Calculated band gap and formation energy for crystals that contain calcium

Here are 12 crystals that contain calcium. The columns show band gap and formation energy. These are calculated values. The method is PBE+D3(BJ), and the program is Quantum ESPRESSO 7.5. The mean atomic mass comes straight from the chemical formula. It is not part of the calculations.

| crystal | band gap (eV) | mean atomic mass (u) | formation energy (eV/atom) |
|---|---|---|---|
| CaF2 (fluorite) | 7.3 | 26 | -4.0048 |
| CaZnF4 (Cmmm) | 5.0 | 30 | -3.0997 |
| CaGeF4 (P4/nmm) | 4.2 | 31 | -2.9503 |
| CaMgH4O4 (C2/m) | 4.1 | 13 | -1.8458 |
| CaSnF4 (P4/nmm) | 3.5 | 39 | -3.0378 |
| CaCdF4 (P4/nmm) | 2.5 | 38 | -2.8714 |
| CaCdI4 (P2/m) | 2.3 | 110 | -1.4011 |
| Ca2NCl (P-3m1) | 2.2 | 32 | -1.6897 |
| CaLi2SnO4 (P-3m1) | 0.0 | 30 | -1.9779 |
| CaGe2Sn2 (P-3m1) | 0.0 | 85 | -0.2584 |
| CaLi2SiO4 (P-3m1) | 0.0 | 18 | -2.1636 |
| CaAl2Ge2 (P-3m1) | 0.0 | 48 | -0.4059 |

The mean band gap is 4.5 eV for the 5 crystals that contain fluorine. It is 1.2 eV for the remaining ones. A larger band gap mostly goes with a lower formation energy. The link is not strict. An exception is CaCdI4 compared with CaLi2SiO4. Its band gap is larger: 2.3 eV versus 0.0 eV. Its formation energy is higher: -1.4011 eV/atom versus -2.1636 eV/atom.